The table below lists the shear modulus, longitudinal speed of sound and mean nearest-neighbour distance of 10 crystals of space group P3m1, all calculated with MACE-MPA-0 in MACE. These calculations say nothing about whether every crystal listed can actually be made, and some exist only on paper.

```
crystal      shear modulus (GPa)  longitudinal speed of sound (km/s)  mean nearest-neighbour distance (Å)
Al2CS                         56                                8.34                               2.0315
TiMoCN                       116                                8.28                               2.1575
Ta2VMoC2                     117                                6.18                               2.1311
Co3Ni2Pd                      98                                5.91                               2.4756
TaNb3Cr8                      67                                5.89                               2.5758
WSiC2                         84                                5.74                               1.9277
ZnCd2S3                       18                                4.21                               2.4617
In3CoCu                       38                                4.06                               2.6543
Cu3Au3Sn5Sb                   17                                3.11                               2.7130
ZnHgTeSe                      15                                3.07                               2.6586
```

Among the crystals in the table, Al2CS has the highest longitudinal speed of sound, at 8.34 km/s, and ZnHgTeSe the lowest, at 3.07 km/s. In general, the longitudinal speed of sound is higher where the shear modulus is higher, with some exceptions. The comparison of Co3Ni2Pd with Al2CS runs against this pattern. Although Co3Ni2Pd has a higher shear modulus (98 GPa versus 56 GPa), its longitudinal speed of sound of 5.91 km/s is lower than that of Al2CS (8.34 km/s).